We run PBEsol calculations in GPAW on 18 films with (100) faces that contain germanium and collect their work function and surface energy in the table below.

| crystal | crystal structure | film | work function (eV) | surface energy (J/m²) |
|---|---|---|---|---|
| TiSiGe(100) | C2/m | 13.7 Å | 4.26 | 1.597 |
| SrCu2Ge2(100) | I4/mmm | 8.4 Å | 3.98 | 1.126 |
| YTiGe(100) | P4/nmm | 4.0 Å | 3.24 | 1.649 |
| Re2SiGe(100) | P2_1 | 4.8 Å | 4.81 | 1.841 |
| PtGe(100) | Pnma | 8.6 Å | 4.87 | 1.566 |
| CoIrGe2(100) | P2_1 | 14.2 Å | 4.70 | 1.787 |
| Mn2SiGe(100) | P2_1 | 13.7 Å | 4.37 | 1.896 |
| K3AuGe4(100) | Pmmn | 9.9 Å | 2.95 | 0.367 |
| AuRuGe2(100) | Pmn2_1 | 3.7 Å | 4.67 | 1.155 |
| Zr2TaGe2(100) | P4/mbm | 6.9 Å | 3.83 | 2.554 |
| HfGeTe(100) | P4/nmm | 5.8 Å | 4.41 | 1.448 |
| WGe2(100) | I4/mmm | 14.9 Å | 4.84 | 2.204 |
| Co2SiGe(100) | P2_1 | 4.5 Å | 4.62 | 1.734 |
| HfPtGe2(100) | Pmn2_1 | 5.7 Å | 4.45 | 1.534 |
| YMn2GeC(100) | Cmcm | 7.4 Å | 4.02 | 2.219 |
| Si5Ge2C3(100) | C2 | 3.8 Å | 4.91 | 1.633 |
| MnAlGe(100) | P4/nmm | 9.6 Å | 4.64 | 1.659 |
| ZrHfSiGe(100) | Pmn2_1 | 7.6 Å | 3.62 | 1.900 |

We find no clear link between work function and surface energy across this table. If we scan the surface energy column, Zr2TaGe2(100) comes out on top and K3AuGe4(100) ends up at the bottom.